We calculated the elastic constant C12 and elastic constant C13 of 7 crystals that contain sulfur with PET-OMat-S. The calculations used UPET 0.3.1. The table gives the results.

\begin{tabular}{lrrr}
\hline
crystal & structure & C12 (GPa) & C13 (GPa) \\
\hline
Al3Fe3S4O4 & R3m & 109.3 & 72.25 \\
AuBiS2 & R-3m & 89.4 & 55.89 \\
SrNiS3 & P6\_3/mmc & 47.0 & 30.05 \\
MgHgS2 & R3m & 41.0 & 34.22 \\
CaCu2S2 & I4/mmm & 37.0 & 49.68 \\
CdGeTeS & R3m & 27.9 & 5.77 \\
In6Te2SeS12 & I4/m & -11.1 & 4.07 \\
\hline
\end{tabular}

The elastic constant C12 is highest for Al3Fe3S4O4, at 109.3 GPa, and lowest for In6Te2SeS12, at −11.1 GPa. A trend links the two properties. When the elastic constant C12 is higher, the elastic constant C13 is usually higher as well. An exception is SrNiS3. Its elastic constant C12 of 47.0 GPa is higher than the 37.0 GPa of CaCu2S2. Its elastic constant C13 of 30.05 GPa is lower than the 49.68 GPa of CaCu2S2.